Calculated band gaps of crystals that contain hafnium

This table collects calculated band gaps for 8 crystals that contain hafnium, obtained with r2SCAN+rVV10 as implemented in VASP 6.6.1. Geometries come from an earlier relaxation with PBEsol. The column of mean atomic mass derives from the chemical formula rather than from the calculations.

| crystal | structure | mean atomic mass (u) | band gap (eV) |
|---|---|---|---|
| Mg2HfSnO6 | P4/mmm | 44.2 | 1.38 |
| HfTiBC | Pc | 62.3 | 0.00 |
| HfTiSi4 | Amm2 | 56.4 | 0.00 |
| HfMoO5 | I4mm | 50.6 | 1.30 |
| HfWN2 | P-3m1 | 97.6 | 0.00 |
| HfMoS5 | I4mm | 62.1 | 0.00 |
| Zr2HfO6 | I4/mmm | 50.8 | 3.96 |
| Hf2TiO6 | P-3m1 | 55.6 | 2.30 |

For HfMoO5 and Zr2HfO6, the mean atomic mass is nearly identical (50.6 u, 50.8 u), while the band gap is 1.30 eV and 3.96 eV respectively. There is a tendency for the band gap to be smaller where the mean atomic mass is higher. This does not hold for Zr2HfO6 and Mg2HfSnO6. The mean atomic mass of Zr2HfO6 is higher (50.8 u against 44.2 u), while its band gap is larger (3.96 eV against 1.38 eV). The 4 crystals that contain oxygen have a mean band gap of 2.23 eV, while the others average 0.00 eV.